GPAW calculations with r2SCAN supplied the minimum direct gaps of the 16 crystals that contain molybdenum tabulated below. All structures were first relaxed with rev-vdW-DF2. Only the formula is needed for the mean atomic mass, which is therefore not a result of the calculations.

```
crystal     structure  mean atomic mass (u)  minimum direct gap (eV)
W3MoTe4Se4       P3m1                   123                    0.650
CrMoS4          P-6m2                    46                    0.766
Mo2Te3Se         P3m1                   109                    0.875
Mo4Te7Se           Pm                   113                    0.895
MoTeSe             Pm                   101                    0.911
WMo3Te5Se3       P3m1                   112                    0.921
Mo4Te5Se3          Pm                   105                    0.966
W3MoTe2Se6         Pm                   115                    1.135
WMoSe2S2        P-6m2                    84                    1.207
Mo2TeSeS2        P3m1                    77                    1.234
MoTeSe         P6_3mc                   101                    1.318
WMoTe2S2         P3m1                   100                    1.336
WMoS4           P-3m1                    68                    1.575
MoS2         P6_3/mmc                    53                    1.765
WMo3O12            Pm                    41                    2.530
MoO3             Pnma                    36                    2.939
```

In most cases, a crystal whose minimum direct gap is larger has a lower mean atomic mass. MoTeSe (P6_3mc) runs against this tendency: its minimum direct gap of 1.318 eV is larger than that of CrMoS4 (0.766 eV), yet its mean atomic mass, 101 u, is higher than the 46 u of CrMoS4. The 10 crystals that contain selenium have a mean minimum direct gap of 1.011 eV. The others average 1.819 eV.